For 7 crystals that contain magnesium, we calculated the mean nearest-neighbour distance, net spin moment per atom and Poisson's ratio with PBE, using the unnamed code. The results are collected in the table. You do not need a calculation for the mean atomic mass: it is determined by the formula alone.

```
crystal          mean nearest-neighbour distance (Å)  net moment per atom (μB)  Poisson's ratio  mean atomic mass (u)
MgMnTe2 (P-4m2)                                2.747                       0.0            0.352                    84
MgMnSe2 (P-4m2)                                2.543                       0.0            0.355                    59
MgMnS2 (P-4m2)                                 2.409                       0.0            0.349                    36
K2MgFeF6 (C2/m)                                2.188                       0.4            0.285                    27
K2MgMnF6 (C2/m)                                2.203                       0.5            0.283                    27
MgMnO3 (R-3)                                   1.929                       0.6            0.271                    25
Mg3CuO4 (P2/m)                                 2.105                       0.0            0.284                    25
```

If you compare the Poisson's ratio and the mean atomic mass column, you will see that a higher Poisson's ratio mostly goes with a higher mean atomic mass. MgMnSe2 and MgMnTe2 go against this tendency. The Poisson's ratio is 0.355 for MgMnSe2 and 0.352 for MgMnTe2, so it is higher for MgMnSe2, but the mean atomic mass of MgMnSe2 is lower: 59 u compared with 84 u. With 0.355, the Poisson's ratio of MgMnSe2 is the highest in this table. The Poisson's ratio of MgMnO3, 0.271, is the lowest.